For 15 nickel vacancies, the maximum shift of a host atom, density of states near the Fermi level, defect formation energy and outward shift of the neighbours were calculated with PBEsol, using the unnamed plane-wave code. The results are gathered in the table below.

\begin{tabular}{lrrrrrr}
\hline
crystal & crystal structure & defect & max. shift of a host atom (Å) & DOS within 0.4 eV of the Fermi level (states/eV per atom) & defect formation energy (eV) & mean outward shift of neighbours (Å) \\
\hline
TiCdNi & P-62m & Ni vacancy (next to 3 Cd, 2 Ni and 6 Ti), cell of 26 atoms & 0.183 & 0.981 & 1.91 & 0.0 \\
NiTe & NiAs type & Ni vacancy, +0.5\% biaxial strain in the (0001) plane, cell of 31 atoms & 0.047 & 0.617 & -0.33 & 0.0 \\
AlCoNiCu & I-4m2 & Ni vacancy, cell of 31 atoms & 0.038 & 1.061 & 1.36 & 0.0 \\
Ni2Cu7 & P-31m & Ni vacancy, cell of 26 atoms & 0.038 & 0.553 & 1.41 & 0.0 \\
Ni3RuSi8 & Pm-3m & Ni vacancy, cell of 23 atoms & 0.292 & 0.251 & 2.46 & 0.0 \\
KNi2Se2 & I4/mmm & Ni vacancy, cell of 24 atoms & 0.045 & 1.048 & 0.34 & 0.0 \\
NiBi & NiAs type & Ni vacancy, cell of 31 atoms & 0.038 & 0.630 & 0.20 & 0.0 \\
AlNi7 & Fm-3m & Ni vacancy (next to 12 Ni), cell of 31 atoms & 0.020 & 1.262 & 1.78 & 0.0 \\
NiSi & Pmmn & Ni vacancy, cell of 31 atoms & 0.053 & 0.304 & 0.82 & 0.0 \\
Co3NiSi4 & R3 & Ni vacancy, cell of 31 atoms & 0.099 & 0.347 & 1.28 & 0.0 \\
CoNi3Si4 & Pm & Ni vacancy (site 2 of 3), cell of 31 atoms & 0.211 & 0.296 & 2.08 & 0.0 \\
NiAsP & Pca2\_1 & Ni vacancy, cell of 23 atoms & 0.153 & 0.359 & 3.65 & -0.1 \\
Ni2AsP & C2/m & Ni vacancy (next to 2 As, 2 Ni and 4 P), cell of 31 atoms & 0.265 & 0.490 & 1.03 & -0.1 \\
LiNi2P2 & I4/mmm & Ni vacancy, cell of 24 atoms & 0.076 & 0.510 & 1.42 & -0.1 \\
CoNi4Si10 & Immm & Ni vacancy (site 1 of 2), cell of 29 atoms & 0.143 & 0.264 & 2.62 & -0.1 \\
\hline
\end{tabular}

There is a tendency in the table for the maximum shift of a host atom to be smaller where the density of states near the Fermi level is higher. We should not read too much into this tendency. For the Ni vacancy in TiCdNi the density of states near the Fermi level is 0.981 states/eV per atom and for the Ni vacancy in NiSi it is 0.304 states/eV per atom, so the Ni vacancy in TiCdNi has the higher density of states near the Fermi level. Its maximum shift of a host atom, however, is larger, at 0.183 Å against 0.053 Å. The same kind of exception appears for the Ni vacancy in Ni2AsP and the Ni vacancy in CoNi4Si10. Although the density of states near the Fermi level of the Ni vacancy in Ni2AsP (0.490 states/eV per atom) is higher than that of the Ni vacancy in CoNi4Si10 (0.264 states/eV per atom), the maximum shift of a host atom of the Ni vacancy in Ni2AsP (0.265 Å) is larger than that of the Ni vacancy in CoNi4Si10 (0.143 Å).

These energies describe neutral defects, where any added or removed atoms are exchanged with the pure elements.